For 8 crystals of space group P-4m2, the degree of spin polarisation near the Fermi level, maximum atomic spin moment and density of states near the Fermi level were computed with LDA. The program used was Quantum ESPRESSO 7.5. The table summarises the results. The crystal structures used here had previously been relaxed with PBEsol. Unlike the other columns, the mean atomic mass does not come from the calculations but from the formula of each crystal.

```
crystal     degree of spin polarisation (%)  mean atomic mass (u)  max. spin moment of an atom (μB)  DOS within 0.2 eV of the Fermi level (states/eV per atom)
La2MnFeSi2                               39                 74.13                               1.2                                                        1.2
Fe3Pd3Pt2                                47                109.62                               3.0                                                        1.0
Sc2MnFeSi2                               33                 42.81                               1.8                                                        1.0
Li2VSe2                                  84                 44.55                               2.3                                                        0.5
Nb2Co3Pt3                                26                118.48                               0.3                                                        0.6
VGe2Sn                                   63                 78.73                               0.7                                                        0.8
La2CoCuSb4                               26                110.92                               0.5                                                        0.7
Mn4Co2SiGe                               92                 54.79                               2.5                                                        0.8
```

The maximum atomic spin moment ranges from 0.3 μB for Nb2Co3Pt3 to 3.0 μB for Fe3Pd3Pt2. The table suggests a connection between degree of spin polarisation near the Fermi level and maximum atomic spin moment. Crystals with a higher degree of spin polarisation near the Fermi level usually show a larger maximum atomic spin moment as well. The tendency does not hold for every pair. Compare Li2VSe2 and Fe3Pd3Pt2: Li2VSe2 has the higher degree of spin polarisation near the Fermi level (84 % against 47 %), while its maximum atomic spin moment is smaller (2.3 μB against 3.0 μB). Another exception is found when VGe2Sn is compared with Sc2MnFeSi2. The degree of spin polarisation near the Fermi level of VGe2Sn is higher, at 63 % compared with 33 % for Sc2MnFeSi2, but its maximum atomic spin moment of 0.7 μB is smaller than the value of 1.8 μB for Sc2MnFeSi2.